For 18 fluorine-doped crystals, the substitution energy, change in volume per atom and distance to the site's neighbours were calculated with PBE, using VASP 6.6.1, and are collected in the table that follows.

| crystal | crystal structure | defect | substitution energy (eV) | change in volume (%) | mean distance to neighbours (Å) |
|---|---|---|---|---|---|
| Si2N2O | Cmc2_1 | F-doped, cell of 30 atoms | 3.741 | 2.41 | 1.8987 |
| LiNbMnO4 | P4_322 | F-doped, cell of 28 atoms | 0.999 | 0.28 | 2.0421 |
| NbFeO4 | Cmmm | F-doped, cell of 36 atoms | -1.145 | 1.28 | 2.2207 |
| Mg3SeO2 | P-3m1 | F-doped, cell of 24 atoms | 1.157 | 4.04 | 2.4189 |
| MgZn5O6 | P3m1 | F-doped, cell of 36 atoms | -0.028 | 1.79 | 2.2267 |
| MgZnO2 | R-3m | F-doped, cell of 28 atoms | 0.874 | 3.12 | 2.2904 |
| Zr3HfO8 | I-42m | F-doped, cell of 24 atoms | 0.801 | 0.83 | 2.2323 |
| Sr2ZrHfO6 | I4/m | F-doped, cell of 30 atoms | 1.388 | 0.98 | 2.2402 |
| SiO2 | P3_121 | F-doped, cell of 27 atoms | 2.927 | 6.17 | 2.0952 |
| TaNb2CN2 | P3m1 | F-doped, cell of 24 atoms | -1.331 | 0.73 | 2.3273 |
| Ba2LaNbO6 | C2/m | F-doped, cell of 30 atoms | 0.183 | 0.77 | 2.3026 |
| La2O3 | P-3m1 | F-doped, cell of 30 atoms | 0.938 | 0.49 | 2.5113 |
| LiO2 | Pnnm | F-doped, cell of 24 atoms | -0.316 | 2.39 | 1.5137 |
| Mg3ZnO4 | P2_1/m | F-doped, cell of 32 atoms | 1.189 | 2.53 | 2.2632 |
| Cd2SnO4 | Imma | F-doped, cell of 28 atoms | -0.969 | 1.66 | 2.3830 |
| TaNO | P2_1/c | F-doped, cell of 24 atoms | 0.626 | 0.61 | 2.2029 |
| Mg2Se3C2O3 | C2 | F-doped, cell of 30 atoms | 1.687 | 0.69 | 1.5044 |
| TaNbO5 | P2/m | F-doped, cell of 28 atoms | 0.017 | 0.91 | 2.0822 |

For these crystals, knowing the change in volume per atom tells us little about the substitution energy. Among these crystals, F-doped SiO2 has the largest change in volume per atom and F-doped LiNbMnO4 the smallest. Here the defects are neutral, and the atoms added or removed are exchanged with the pure elements.